# Computed band gap and formation energy of selected crystals of space group Cm

We calculated the band gap and formation energy of 10 crystals of space group Cm with PBEsol, using GPAW 26.7.0. The table shows the results. The mean atomic mass was not calculated with the method above. It follows from the chemical formula.

```
crystal	mean atomic mass (u)	band gap (eV)	formation energy (eV/atom)
ZrPtTe2S2	101	0.000	-0.763
MgZnAu2Pt8	170	0.000	-0.224
CoNiCu	60	0.000	0.080
ZrNb2Pb3O9	70	0.000	-2.212
In2Sb2Te5Se	119	0.000	-0.200
AlIn4As2P3	73	0.566	-0.269
Cd5SeS4	77	0.814	-0.623
Nb2B2SO7	29	1.072	-2.267
Sc2FeBiO6	45	1.102	-2.245
CsSrCl3	65	5.003	-2.349
```

The formation energy and the band gap tend to move in opposite directions: a higher formation energy usually goes with a smaller band gap. An exception is AlIn4As2P3, whose formation energy of -0.269 eV/atom is higher than that of ZrNb2Pb3O9 (-2.212 eV/atom), while its band gap, 0.566 eV, is larger than that of ZrNb2Pb3O9, 0.000 eV.